### Calculated ionisation energy and net spin moment per atom of films that contain manganese

This page collects calculated ionisation energy and net spin moment per atom for 6 films that contain manganese. The calculations were carried out in VASP at the PBE level.

| crystal | crystal structure | film | ionisation energy (eV) | net moment per atom (μB) |
|---|---|---|---|---|
| LiMnAsO4(100) | I-4 | 10.0 Å | 6.038 | 0.714 |
| Ba2MnO3(001) | C2/c | 6.3 Å | 2.080 | 0.833 |
| MnCdSe2(11-20) | R3m | 8.6 Å | 4.875 | 1.250 |
| MnCdTe2(11-20) | R3m | 6.9 Å | 4.664 | 1.250 |
| MgMnS2(010) | Cm | 5.5 Å | 4.483 | 1.250 |
| Mn2HgS3(100) | Imm2 | 8.1 Å | 4.657 | 1.665 |

For Mn2HgS3(100), a net spin moment per atom of 1.665 μB is calculated, which is the largest in the table. The smallest net spin moment per atom is that of LiMnAsO4(100), 0.714 μB. In this table, ionisation energy and net spin moment per atom do not appear to be related in any clear way.